# Longitudinal speed of sound, formation energy and shear modulus of crystals of three elements

The table below gives longitudinal speed of sound, formation energy and shear modulus for 7 crystals of three elements. All values were obtained from SevenNet-0 calculations carried out in SevenNet 0.13.0.

| crystal | structure | longitudinal speed of sound (km/s) | formation energy (eV/atom) | shear modulus (GPa) |
|---|---|---|---|---|
| Y2Si2O7 | Fd-3m | 8.339 | -3.0880 | 105 |
| ScInN2 | P4/nmm | 6.886 | -0.8287 | 91 |
| AlAuSe2 | P6_3/mmc | 3.535 | -0.5609 | 18 |
| InTlS2 | P6_3/mmc | 3.161 | -0.5374 | 17 |
| W2MoSi6 | C2/m | 5.902 | -0.4658 | 62 |
| NbWSi4 | Cmmm | 6.221 | -0.4183 | 62 |
| ZrTaMo | Cmmm | 3.999 | 0.0165 | 17 |

Crystals with a higher formation energy tend to have a lower shear modulus, although the trend is not strict. NbWSi4 runs against this trend. Its formation energy is higher than that of InTlS2 (-0.4183 eV/atom against -0.5374 eV/atom), yet its shear modulus is higher (62 GPa against 17 GPa). The values of the formation energy span a range between Y2Si2O7, at -3.0880 eV/atom, and ZrTaMo, at 0.0165 eV/atom.